# Density of states near the Fermi level and Fermi velocity across elemental crystals

The table below lists 14 elemental crystals with their density of states near the Fermi level and Fermi velocity, all calculated with PBE in FLEUR MaX-R8.1. The crystal structures were not relaxed with the same method. That step had already been done with LDA.

```json
[
  {"crystal": "Zr", "structure": "P6/mmm", "DOS within 0.2 eV of the Fermi level (states/eV per atom)": 0.9, "mean Fermi velocity (×10⁵ m/s)": 3.47},
  {"crystal": "V", "structure": "hcp", "DOS within 0.2 eV of the Fermi level (states/eV per atom)": 1.6, "mean Fermi velocity (×10⁵ m/s)": 3.47},
  {"crystal": "Fe", "structure": "hcp", "DOS within 0.2 eV of the Fermi level (states/eV per atom)": 1.1, "mean Fermi velocity (×10⁵ m/s)": 3.89},
  {"crystal": "Ta", "structure": "P6/mmm", "DOS within 0.2 eV of the Fermi level (states/eV per atom)": 1.0, "mean Fermi velocity (×10⁵ m/s)": 4.53},
  {"crystal": "Nb", "structure": "hcp", "DOS within 0.2 eV of the Fermi level (states/eV per atom)": 1.3, "mean Fermi velocity (×10⁵ m/s)": 4.95},
  {"crystal": "Nb", "structure": "bcc", "DOS within 0.2 eV of the Fermi level (states/eV per atom)": 1.5, "mean Fermi velocity (×10⁵ m/s)": 5.83},
  {"crystal": "Ru", "structure": "hcp", "DOS within 0.2 eV of the Fermi level (states/eV per atom)": 0.8, "mean Fermi velocity (×10⁵ m/s)": 6.68},
  {"crystal": "Ru", "structure": "fcc", "DOS within 0.2 eV of the Fermi level (states/eV per atom)": 1.0, "mean Fermi velocity (×10⁵ m/s)": 7.09},
  {"crystal": "Mo", "structure": "bcc", "DOS within 0.2 eV of the Fermi level (states/eV per atom)": 0.6, "mean Fermi velocity (×10⁵ m/s)": 8.17},
  {"crystal": "Cu", "structure": "hcp", "DOS within 0.2 eV of the Fermi level (states/eV per atom)": 0.3, "mean Fermi velocity (×10⁵ m/s)": 9.65},
  {"crystal": "Cu", "structure": "I4/mmm", "DOS within 0.2 eV of the Fermi level (states/eV per atom)": 0.3, "mean Fermi velocity (×10⁵ m/s)": 10.93},
  {"crystal": "Ag", "structure": "fcc", "DOS within 0.2 eV of the Fermi level (states/eV per atom)": 0.3, "mean Fermi velocity (×10⁵ m/s)": 14.41},
  {"crystal": "Al", "structure": "fcc", "DOS within 0.2 eV of the Fermi level (states/eV per atom)": 0.4, "mean Fermi velocity (×10⁵ m/s)": 14.73},
  {"crystal": "In", "structure": "I4/mmm", "DOS within 0.2 eV of the Fermi level (states/eV per atom)": 0.4, "mean Fermi velocity (×10⁵ m/s)": 15.62}
]
```

Crystals with a higher density of states near the Fermi level mostly have a lower Fermi velocity, although this is a tendency rather than a strict rule. Compare Nb (bcc) with Zr. Although the density of states near the Fermi level of Nb (bcc) (1.5 states/eV per atom) is higher than that of Zr (0.9 states/eV per atom), the Fermi velocity of Nb (bcc) (5.83 ×10⁵ m/s) is higher than that of Zr (3.47 ×10⁵ m/s).